Each row gives change in volume per atom and density of states near the Fermi level for one of 16 point defects in crystals that contain iron. The numbers were calculated with PBEsol, using VASP.

| crystal | crystal structure | defect | change in volume (%) | DOS within 0.4 eV of the Fermi level (states/eV per atom) |
|---|---|---|---|---|
| LiFeP | P4/nmm | 12.5% Cu | -2.33 | 0.562 |
| Fe6PdPt | P4/mmm | 4.17% Ru | 0.17 | 1.173 |
| Fe2Ni9Pt | P4/mmm | 11.1% Cu | 0.77 | 1.063 |
| MnFeNi | P3m1 | 25% Cr | 0.98 | 1.315 |
| Fe3Co4 | I4mm | 5% Pd | 1.36 | 0.941 |
| Zr2V3Fe | R-3m | 12.5% Sc | -0.22 | 1.028 |
| Fe2PtRu | P4/mmm | Mn-doped, cell of 32 atoms | -0.39 | 1.050 |
| Fe2TeO6 | P4_2/mnm | 8.33% P | 12.02 | 0.553 |
| Fe2PdPt | Cmmm | 12.5% Au | 0.59 | 0.758 |
| Fe3Co | P4/mmm | 12.5% Mn | -0.38 | 0.833 |
| MnFeCo3Ni3 | P4mm | 16.7% Pd | 3.33 | 1.235 |
| Fe7Co | Im-3m | Pd-doped, cell of 32 atoms | 1.86 | 0.871 |
| NaFeAs | P4/nmm | Co-doped, cell of 24 atoms | -0.09 | 0.512 |
| Zr6FeTe2 | P-62m | Se-doped, cell of 27 atoms | -1.38 | 0.841 |
| Fe2Co3Pt3 | P-4m2 | 12.5% Cu | -0.08 | 0.999 |
| Li4Fe4As3P | Amm2 | 12.5% Au | 0.38 | 0.577 |

The change in volume per atom ranges from -2.33 % for LiFeP with 12.5% Cu to 12.02 % for Fe2TeO6 with 8.33% P. In these crystals, change in volume per atom and density of states near the Fermi level do not appear to be related in any clear way.